### A survey of density, formation energy and mean nearest-neighbour distance in crystals that contain phosphorus

All entries in the table below, the density, formation energy and mean nearest-neighbour distance of 12 crystals that contain phosphorus, are results of calculations with PET-MAD-S 1.6 performed in UPET 0.3.1.

```
crystal	structure	density (g/cm³)	formation energy (eV/atom)	mean nearest-neighbour distance (Å)
Ga2In3AsP4	R3m	4.715	-0.40	2.4464
AlGa4AsP4	R3m	4.032	-0.54	2.3701
AlGa3As3P	Cm	4.600	-0.50	2.4141
B2SbP	R3m	4.916	0.06	2.0323
ScAl2P3	P-6m2	3.092	-0.77	2.5518
Ga3In4P7	R3m	4.497	-0.40	2.4350
Hg6As3P	R-3m	9.176	0.40	2.7222
B2SbP3	P3m1	4.081	-0.07	2.0478
AlGa3As2P2	Cm	4.312	-0.52	2.3893
Al3As2P	Cc	3.278	-0.65	2.4060
Al6As5P	Cm	3.488	-0.63	2.4320
Zn4P2S	P4/mmm	4.724	-0.06	2.4666
```

As a rule, crystals with a higher formation energy also tend to have a higher density, though the tendency is not strict. Compare B2SbP3 with AlGa3As3P. Although B2SbP3 has the higher formation energy (−0.07 eV/atom versus −0.50 eV/atom), its density of 4.081 g/cm³ is lower than that of AlGa3As3P, which is 4.600 g/cm³.